## Volume per atom, effective electron mass and density for a set of crystals of three elements

For 14 crystals of three elements, the volume per atom, effective electron mass and density were calculated with r2SCAN+D3(BJ) in VASP, and the results are collected in the table.

| crystal | volume per atom (Å³) | electron mass (mₑ) | density (g/cm³) |
|---|---|---|---|
| Hg2TeO4 (P2/c) | 18.745 | 0.2 | 7.50 |
| InBi3Se6 (R-3m) | 28.110 | 0.2 | 7.18 |
| SrSnO3 (I4/mcm) | 13.167 | 0.3 | 6.41 |
| MoSeS (P6_3mc) | 19.079 | 0.6 | 6.00 |
| SiGe3C4 (P-43m) | 11.402 | 0.4 | 5.35 |
| In4Se3S (Pm) | 28.796 | 0.1 | 5.25 |
| BiSb3S8 (Cm) | 23.819 | 0.4 | 4.83 |
| GePbBr6 (P312) | 34.809 | 0.9 | 4.53 |
| W3MoS12 (P4) | 23.818 | 0.4 | 4.50 |
| ZrSn3S8 (P2/m) | 23.017 | 0.5 | 4.23 |
| SbSCl (Pnma) | 25.162 | 0.7 | 4.16 |
| WMoS6 (P4cc) | 23.724 | 0.4 | 4.13 |
| InCuCl4 (C2/m) | 22.661 | 0.6 | 3.91 |
| Si2H2O3 (R-3) | 11.945 | 1.2 | 2.11 |

Crystals with a higher density tend to have a smaller effective electron mass. MoSeS and W3MoS12 go against this tendency. The density of MoSeS is higher (6.00 g/cm³ against 4.50 g/cm³), while its effective electron mass is larger: 0.6 mₑ against 0.4 mₑ. GePbBr6 and WMoS6 also go against the trend. GePbBr6 has the higher density of the two, 4.53 g/cm³ against 4.13 g/cm³, and still its effective electron mass is larger, with 0.9 mₑ for GePbBr6 and 0.4 mₑ for WMoS6. GePbBr6 and W3MoS12 have nearly the same density (4.53 g/cm³ and 4.50 g/cm³) but clearly different values of the effective electron mass: 0.9 mₑ and 0.4 mₑ.